### Results for sheets that contain phosphorus: energy above the bulk, layer spacing and maximum atomic spin moment

We calculated the energy above the bulk, layer spacing and maximum atomic spin moment of 9 sheets that contain phosphorus. The calculations used rev-vdW-DF2 and were run in VASP 6.6.1.

```
crystal       form  energy above the bulk (J/m²)  layer spacing (Å)  max. spin moment of an atom (μB)
MnPS3     2 layers                           0.3             6.4310                             4.270
Fe2PCl    2 layers                           0.4             5.6829                             2.147
Ni2SbPS6  2 layers                           0.4             6.2676                             0.649
FePS3     2 layers                           0.3             6.3015                             3.122
MnNiP2S6  2 layers                           0.3             6.3790                             4.241
Fe2PBr    2 layers                           0.5             5.8126                             2.262
CrPI      3 layers                           0.4             6.1505                             2.364
MnPSe3    2 layers                           0.3             6.6481                             4.022
CrPCl     4 layers                           0.4             5.5359                             2.357
```

Of all crystals in the table, MnPSe3 has the largest layer spacing and CrPCl the smallest. Crystals with a larger layer spacing mostly have a lower energy above the bulk. Fe2PBr and CrPCl go against this. Fe2PBr has a larger layer spacing (5.8126 Å against 5.5359 Å), yet its energy above the bulk is higher (0.5 J/m² against 0.4 J/m²). Of the crystals in the table, 3 contain manganese. They average 6.4860 Å in layer spacing. The remaining crystals average 5.9585 Å.